# Band gap, effective electron mass and lattice parameter a for a set of crystals of space group I4/mcm that contain tellurium

Using PBEsol in VASP 6.6.1, we obtained the band gap, effective electron mass and lattice parameter a of 8 crystals of space group I4/mcm that contain tellurium. The table shows them.

| crystal | band gap (eV) | electron mass (mₑ) | a (Å) |
|---|---|---|---|
| NaScTe2 | 0.665 | 0.617 | 8.050 |
| NaAlTe2 | 1.230 | 0.278 | 8.120 |
| LiInTe2 | 0.352 | 0.200 | 7.992 |
| KInTe2 | 0.909 | 0.258 | 8.561 |
| ScTlTe2 | 0.915 | 0.447 | 8.333 |
| YTlTe2 | 0.451 | 0.246 | 8.151 |
| RbInTe2 | 1.021 | 0.278 | 8.770 |
| NaInTe2 | 0.531 | 0.209 | 8.219 |

- In most cases, a larger effective electron mass goes with a larger band gap.
- An exception is NaScTe2. Its effective electron mass of 0.617 mₑ is larger than the 0.278 mₑ of NaAlTe2. Its band gap of 0.665 eV is smaller than the 1.230 eV of NaAlTe2.
- In the series LiInTe2 0.352 eV, NaInTe2 0.531 eV, KInTe2 0.909 eV, RbInTe2 1.021 eV, one element moves down its group. The band gap rises at each step.